# Calculated ionisation energy and electron affinity for single layers

Here we give calculated ionisation energy and electron affinity for 15 single layers. All values come from TPSS runs in VASP. The structures had been relaxed beforehand with PBEsol.

```
crystal    ionisation energy (eV)  electron affinity (eV)
Hf4SeS7                       6.2                    5.17
Hf4Se3S5                      5.9                    5.17
HfS2                          6.4                    5.14
Hf2Se3S                       5.7                    5.07
HfSe2                         5.5                    4.98
PtSnS4                        6.1                    4.76
PtSnSe2S2                     5.5                    4.62
PtSnSe4                       5.5                    4.56
InS                           6.5                    4.29
WMoS2O2                       5.6                    4.28
PdSeO3                        5.3                    3.99
GeS                           4.5                    3.14
InI                           4.7                    2.56
InBr                          4.9                    2.50
InCl                          5.2                    2.36
```

Crystals with a larger electron affinity tend to have a higher ionisation energy as well. Hf2Se3S runs against this trend: its electron affinity is larger than that of InS (5.07 eV against 4.29 eV), yet its ionisation energy, at 5.7 eV, is lower than the 6.5 eV of InS. Taken as a group, the 9 crystals that contain sulfur have a mean ionisation energy of 5.8 eV, while the others have one of 5.2 eV.